This log entry collects the volume per atom and density of states near the Fermi level of 11 elemental crystals, calculated at the r2SCAN-L level in VASP.

```
crystal        volume per atom (Å³)  DOS within 0.2 eV of the Fermi level (states/eV per atom)
Ge (diamond)                  23.32                                                      0.007
Li (fcc)                      19.16                                                      0.482
Mo (bcc)                      15.80                                                      0.620
Ta (Pm-3n)                    18.63                                                      0.828
Ru (Fmm2)                     13.92                                                      0.844
Ti (hcp)                      17.26                                                      1.050
Ir (P4_2/mnm)                 14.78                                                      1.153
V (Pm-3n)                     13.60                                                      1.227
Mo (hcp)                      16.14                                                      1.287
Rh (P6_3/mmc)                 14.06                                                      1.551
Ru (bcc)                      14.22                                                      2.062
```

- Ge has the largest volume per atom of the set, 23.32 Å³, while the smallest volume per atom is that of V, 13.60 Å³.
- Set side by side, density of states near the Fermi level and volume per atom mostly run against each other, a higher density of states near the Fermi level going with a smaller volume per atom.
- Not every pair follows the tendency. The density of states near the Fermi level of Mo (hcp) is higher than that of Ru (Fmm2) (1.287 states/eV per atom versus 0.844 states/eV per atom), while its volume per atom of 16.14 Å³ is larger than the 13.92 Å³ of Ru (Fmm2).
- Similar density of states near the Fermi level does not mean similar volume per atom here. Ta (0.828 states/eV per atom) and Ru (Fmm2) (0.844 states/eV per atom) reach 18.63 Å³ and 13.92 Å³ respectively.